Computed formation energy and mean nearest-neighbour distance of crystals that contain niobium

The following table gives the formation energy and mean nearest-neighbour distance of 14 crystals that contain niobium. The values are results of PBEsol calculations carried out in Quantum ESPRESSO 7.5.

| crystal | structure | formation energy (eV/atom) | mean nearest-neighbour distance (Å) |
|---|---|---|---|
| Ti3NbH8 | Pm-3m | -0.5459 | 1.9043 |
| Li7NbO6 | R3 | -2.1979 | 1.9196 |
| TaNbIn2O8 | P2 | -2.3871 | 1.9597 |
| SrCaNb2O6 | P4/mmm | -2.8794 | 2.1581 |
| Ba3NbRhO7 | I4mm | -2.4868 | 2.1609 |
| HfNb5CN5 | P4mm | -1.2498 | 2.1698 |
| TiNb4CN4 | P3m1 | -1.2008 | 2.1912 |
| Ta4NbN5 | P-6m2 | -1.3671 | 2.2134 |
| Ta6NbC7 | R-3m | -0.6782 | 2.2174 |
| Nb3Al2WC2 | P3m1 | -0.4661 | 2.3140 |
| NbP2 | P6/mmm | -0.0234 | 2.5247 |
| NbWSi4 | Cmme | -0.5121 | 2.6275 |
| TaNb2Ru9 | P-3m1 | -0.1438 | 2.7214 |
| NbAl10W | P312 | -0.1940 | 2.7540 |

The mean nearest-neighbour distance and the formation energy broadly go together: crystals whose mean nearest-neighbour distance is larger mostly have a higher formation energy. An exception is Ba3NbRhO7: its mean nearest-neighbour distance is larger than that of Ti3NbH8 (2.1609 Å against 1.9043 Å), yet its formation energy is lower (-2.4868 eV/atom against -0.5459 eV/atom). SrCaNb2O6 and Li7NbO6 likewise depart from the tendency. With 2.1581 Å against 1.9196 Å, SrCaNb2O6 has the larger mean nearest-neighbour distance, but its formation energy (-2.8794 eV/atom) is lower than that of Li7NbO6 (-2.1979 eV/atom).